I used GPAW 26.7.0 with rSCAN to calculate the band gap and effective electron mass of 6 crystals that contain nitrogen, and the table lists the results. Before these calculations, I relaxed the crystal structures with PBE.

| crystal | structure | band gap (eV) | electron mass (mₑ) |
|---|---|---|---|
| Al2GaBN4 | Pm | 4.1 | 0.333 |
| AlGaBN3 | P3m1 | 3.8 | 0.355 |
| Al2InBN4 | Pm | 2.4 | 0.284 |
| YGaN2 | P3m1 | 1.2 | 0.150 |
| AlGaInN3 | P3m1 | 1.1 | 0.165 |
| InBN2 | P3m1 | 1.0 | 0.181 |

AlGaBN3 has the largest effective electron mass in the table, at 0.355 mₑ, while YGaN2 has the smallest, at 0.150 mₑ. As a tendency, the band gap and the effective electron mass rise together: the crystals whose band gap is larger are mostly those whose effective electron mass is larger. Compared with InBN2, YGaN2 has a larger band gap, 1.2 eV against 1.0 eV. Its effective electron mass, however, is smaller: 0.150 mₑ for YGaN2 and 0.181 mₑ for InBN2.